## Computed mean nearest-neighbour distance and density of states near the Fermi level, single layers

The following table holds calculated mean nearest-neighbour distance and density of states near the Fermi level for 12 single layers. We run all calculations with PBEsol in GPAW.

```
crystal	mean nearest-neighbour distance (Å)	DOS within 0.2 eV of the Fermi level (states/eV per atom)
InC12	1.58	0.150
Re2Te3S	2.52	0.228
YNbSe6	2.58	0.262
Zn2TeSe	2.59	0.276
MgGeSe3	2.59	0.415
Ta3SnSe8	2.60	0.432
ZrTiSnTe6	2.81	0.435
Mn2TeSe	2.40	0.569
TiMoTeSe3	2.55	0.573
HfMoTe2Se2	2.63	0.583
TiTaTe2S2	2.54	0.594
MoTeO6	1.81	0.645
```

At the top of the range for density of states near the Fermi level stands MoTeO6 with 0.645 states/eV per atom. At the bottom stands InC12 with 0.150 states/eV per atom. The density of states near the Fermi level does not follow the mean nearest-neighbour distance in any clear way here. For the 3 crystals that contain molybdenum, the mean density of states near the Fermi level is 0.600 states/eV per atom. For all others it is 0.373 states/eV per atom. The mean nearest-neighbour distance of Zn2TeSe (2.59 Å) is close to that of HfMoTe2Se2 (2.63 Å), while their densities of states near the Fermi level differ clearly: 0.276 states/eV per atom against 0.583 states/eV per atom.